The following table gives 6 crystals of space group Imma that contain selenium together with their density and lattice parameter a, as obtained from r2SCAN calculations run in the unnamed code. The mean atomic mass in the table is not a calculated result. It follows directly from the chemical formula.

```
crystal     density (g/cm³)  mean atomic mass (u)  a (Å)
Ca3SiSe               2.441                 45.46   7.42
Y2Cu2SeSO2            5.894                 55.99   5.43
SnSeS                 4.998                 76.58   7.47
Sn3PbSeS3             5.950                 92.31   8.36
HfSnSe4               6.319                102.18   7.58
PtSnSe4               6.816                104.95   7.50
```

Crystals with a larger lattice parameter a tend to have a higher mean atomic mass as well, although the trend is not strict. Not every pair follows this pattern. Compare Sn3PbSeS3 and PtSnSe4: Sn3PbSeS3 has the larger lattice parameter a, 8.36 Å to 7.50 Å, and still its mean atomic mass, 92.31 u, is lower than the 104.95 u of PtSnSe4. Although the lattice parameter a is almost equal for Ca3SiSe (7.42 Å) and SnSeS (7.47 Å), their mean atomic mass differs clearly, 45.46 u against 76.58 u. At one end of the range is Sn3PbSeS3, whose lattice parameter a is largest in the table at 8.36 Å, and at the other end is Y2Cu2SeSO2, whose lattice parameter a is smallest, at 5.43 Å.